**Table of volume per atom and formation energy for crystals of space group Imma that contain aluminium**

For 6 crystals of space group Imma that contain aluminium, we calculated the volume per atom and formation energy with PET-OMat-S in UPET 0.3.1, and the results are listed in the table. Do not confuse the mean atomic mass with the calculated values. It is taken from the formula.

```
crystal     volume per atom (Å³)  mean atomic mass (u)  formation energy (eV/atom)
Al4CoNi2Rh                  12.4                  48.4                     -0.7155
AlGaS3                      18.5                  38.6                     -0.6520
CrAlCdS4                    19.7                  45.7                     -0.8390
AlGaSe3                     22.3                  66.7                     -0.4847
AlGaTe3                     29.2                  95.9                     -0.1718
TbAl4                       19.2                  53.4                     -0.3502
```

Of all the crystals listed, AlGaTe3 has the largest volume per atom (29.2 Å³) and Al4CoNi2Rh the smallest (12.4 Å³). On the whole, mean atomic mass and volume per atom move in the same direction here. Crystals with a higher mean atomic mass mostly show a larger volume per atom. Al4CoNi2Rh and AlGaS3 run against this: Al4CoNi2Rh has the higher mean atomic mass (48.4 u against 38.6 u), yet its volume per atom is smaller (12.4 Å³ against 18.5 Å³). The mean volume per atom is 23.3 Å³ for the 3 crystals that contain gallium and 17.1 Å³ for all the others. The series AlGaS3 18.5 Å³, AlGaSe3 22.3 Å³, AlGaTe3 29.2 Å³ swaps one element for its heavier neighbour in the same group, and the volume per atom rises throughout.